Summary of change in volume per atom and density of states near the Fermi level for ruthenium-doped crystals

The following table summarises change in volume per atom and density of states near the Fermi level for 7 ruthenium-doped crystals. The values were computed in VASP at the PBE level.

| crystal | crystal structure | defect | change in volume (%) | DOS within 0.4 eV of the Fermi level (states/eV per atom) |
|---|---|---|---|---|
| Ir | fcc | Ru-doped, cell of 27 atoms | -0.228 | 0.92 |
| Tc | fcc | Ru-doped, cell of 27 atoms | -0.146 | 1.10 |
| AlMo3 | Pm-3n | Ru-doped, cell of 32 atoms | 0.213 | 0.62 |
| MoN | P6_3/mmc | Ru-doped, cell of 32 atoms | 0.415 | 0.45 |
| Co3NiSi8 | Pm-3m | Ru-doped, cell of 48 atoms | 1.039 | 0.33 |
| Fe | Fmmm | Ru-doped, −1.2% biaxial strain in the (110) plane, cell of 32 atoms | 1.072 | 1.28 |
| Co3Mo | P6_3/mmc | Ru-doped, cell of 24 atoms | 1.577 | 0.94 |

For Ru-doped Fe, a density of states near the Fermi level of 1.28 states/eV per atom is obtained, the highest in the table. The lowest, 0.33 states/eV per atom, is obtained for Ru-doped Co3NiSi8. No consistent tendency linking the density of states near the Fermi level to the change in volume per atom is observed in the table.